In this exercise we look at 8 point defects in crystals that contain germanium. For each one, the density of states near the Fermi level and substitution energy were calculated with PBE, using Quantum ESPRESSO 7.5.

| crystal | crystal structure | defect | DOS within 0.4 eV of the Fermi level (states/eV per atom) | substitution energy (eV) |
|---|---|---|---|---|
| CoMoGe | P-62m | As-doped, cell of 27 atoms | 0.995 | -0.1 |
| Si2GeSn | R3m | C-doped, cell of 28 atoms | 0.068 | 1.0 |
| PdIrGe | P4/nmm | In-doped, cell of 24 atoms | 0.509 | -0.4 |
| Si2Ge3Sn | P3m1 | S-doped, cell of 24 atoms | 0.225 | 0.3 |
| Pd4SiGe | P-6 | Ga-doped, cell of 36 atoms | 0.260 | -0.3 |
| CaPd2Ge2 | I4/mmm | Sn-doped, cell of 25 atoms | 0.482 | 0.2 |
| Li2CdSiGe2 | R3m | Zn-doped, cell of 24 atoms | 0.244 | 1.1 |
| SiGe2Sn | P3m1 | Ta-doped, cell of 36 atoms | 0.182 | 2.2 |

Now compare density of states near the Fermi level with substitution energy. On the whole, the crystals with a higher density of states near the Fermi level are the ones whose substitution energy is lower. Compare As-doped CoMoGe and In-doped PdIrGe. As-doped CoMoGe has the higher density of states near the Fermi level, 0.995 states/eV per atom against 0.509 states/eV per atom. But its substitution energy, -0.1 eV, is higher than the -0.4 eV of In-doped PdIrGe.

Reading down the density of states near the Fermi level column, As-doped CoMoGe has the highest value at 0.995 states/eV per atom, and C-doped Si2GeSn has the lowest at 0.068 states/eV per atom. The mean density of states near the Fermi level is 0.196 states/eV per atom for the 5 crystals that contain silicon and 0.662 states/eV per atom for those that do not. The defect energies are for neutral defects, with atoms exchanged with the pure elements.